Calculated Young's modulus, volume per atom and elastic constant C12 of crystals of space group Pm-3m that contain nitrogen

In the table, 7 crystals of space group Pm-3m that contain nitrogen are listed together with their Young's modulus, volume per atom and elastic constant C12, obtained from SevenNet-l3i5 calculations performed in SevenNet 0.13.0.

| crystal | Young's modulus (GPa) | volume per atom (Å³) | C12 (GPa) |
|---|---|---|---|
| Ti3NbN4 | 323 | 10.01 | 184 |
| Ti3InN4 | 307 | 10.51 | 184 |
| ZrHf3N4 | 311 | 11.81 | 141 |
| Hf3InN4 | 268 | 12.06 | 179 |
| Zr3InN4 | 256 | 12.56 | 149 |
| Ca3AsN | 95 | 21.68 | 23 |
| Ca3AuN | 72 | 22.73 | 30 |

Of the crystals listed, Ca3AuN has the largest volume per atom, 22.73 Å³, and Ti3NbN4 has the smallest volume per atom, 10.01 Å³. The volumes per atom roughly run against the Young's moduli, with the smaller volumes per atom found mostly among the crystals of higher Young's modulus. Compare ZrHf3N4 and Ti3InN4: the Young's modulus is higher for ZrHf3N4 (311 GPa against 307 GPa), whereas the volume per atom of ZrHf3N4 is larger (11.81 Å³ against 10.51 Å³). This does not follow the tendency. No steady trend of the volume per atom is observed on going down the group in Ti3InN4 10.51 Å³, Zr3InN4 12.56 Å³, Hf3InN4 12.06 Å³. The mean volume per atom is 11.71 Å³ among the 3 crystals that contain indium and 16.56 Å³ among those that do not.